We calculated the minimum direct gap and density of 11 crystals of two elements with r2SCAN+D3(BJ)-ATM+SOC as implemented in the unnamed code, and the values are collected in the table. The mean atomic mass column was determined from the composition alone and did not depend on the calculations.

| crystal | mean atomic mass (u) | minimum direct gap (eV) | density (g/cm³) |
|---|---|---|---|
| GaSb (zinc blende) | 95.7 | 0.30 | 5.59 |
| InSe (P6_3/mmc) | 96.9 | 0.86 | 5.39 |
| InP (zinc blende) | 72.9 | 1.07 | 4.75 |
| ZnO (zinc blende) | 40.7 | 1.11 | 5.77 |
| InS (R-3m) | 73.4 | 1.19 | 4.58 |
| AlSb (wurtzite) | 74.4 | 1.22 | 4.24 |
| ZnTe (zinc blende) | 96.5 | 1.59 | 5.68 |
| ZnSe (zinc blende) | 72.2 | 1.80 | 5.34 |
| AlSb (zinc blende) | 74.4 | 1.93 | 4.24 |
| AlAs (wurtzite) | 51.0 | 2.23 | 3.74 |
| ZnS (zinc blende) | 48.7 | 2.74 | 4.18 |

In most cases, a higher density was accompanied by a smaller minimum direct gap. For ZnTe and InP, the relation was reversed: ZnTe had the higher density (5.68 g/cm³, compared with 4.75 g/cm³), yet its minimum direct gap (1.59 eV) was larger than that of InP (1.07 eV). For AlSb (wurtzite) and ZnS, the density was almost equal, 4.24 g/cm³ versus 4.18 g/cm³, while the minimum direct gap was 1.22 eV for AlSb (wurtzite) and 2.74 eV for ZnS. The mean density was 4.07 g/cm³ among the 3 crystals that contain aluminium and 5.16 g/cm³ among those that did not. With 5.77 g/cm³, ZnO showed the highest density of all entries. At the other end, the density of AlAs was 3.74 g/cm³.